**Films that contain platinum, net spin moment per atom, work function and density of states near the Fermi level**

For each of 9 films that contain platinum, the table gives net spin moment per atom, work function and density of states near the Fermi level. These are LDA results obtained with VASP. Structures: relaxed with PBEsol prior to these calculations.

| crystal | crystal structure | film | net moment per atom (μB) | work function (eV) | DOS within 0.2 eV of the Fermi level (states/eV per atom) |
|---|---|---|---|---|---|
| CoPt(11-20) | WC type | 9.4 Å | 1.100 | 5.223 | 1.4 |
| FeNi2Pt(110) | Pmmm | 8.4 Å | 1.112 | 5.509 | 1.2 |
| VPt3(100) | I4/mmm | 5.8 Å | 0.299 | 5.322 | 1.3 |
| LiTiFePt(110) | F-43m | 8.3 Å | 0.286 | 3.893 | 1.0 |
| AlCoPt(100) | I4mm | 5.5 Å | 0.526 | 4.830 | 1.1 |
| Ni2Pt(001) | – | 12 Å, Ni at the surface | 0.547 | 4.966 | 1.8 |
| CoPt3(111) | – | 11 Å, Co at the surface | 0.669 | 5.784 | 1.5 |
| Fe2PdPt(110) | Pmmm | 6.5 Å | 1.658 | 5.334 | 0.9 |
| Fe2NiPt(110) | Pmmm | 6.3 Å | 1.651 | 5.403 | 1.0 |

Work function: maximum 5.784 eV (CoPt3(111)), minimum 3.893 eV (LiTiFePt(110)). In most cases, the larger the net spin moment per atom, the larger the work function. Compare Fe2PdPt(110) and CoPt3(111): net spin moment per atom 1.658 μB against 0.669 μB, work function 5.334 eV against 5.784 eV. Here the larger net spin moment per atom comes with a work function that is smaller. Compared with VPt3(100), Ni2Pt(001) too has the larger net spin moment per atom (0.547 μB against 0.299 μB) but a work function that is smaller (4.966 eV against 5.322 eV).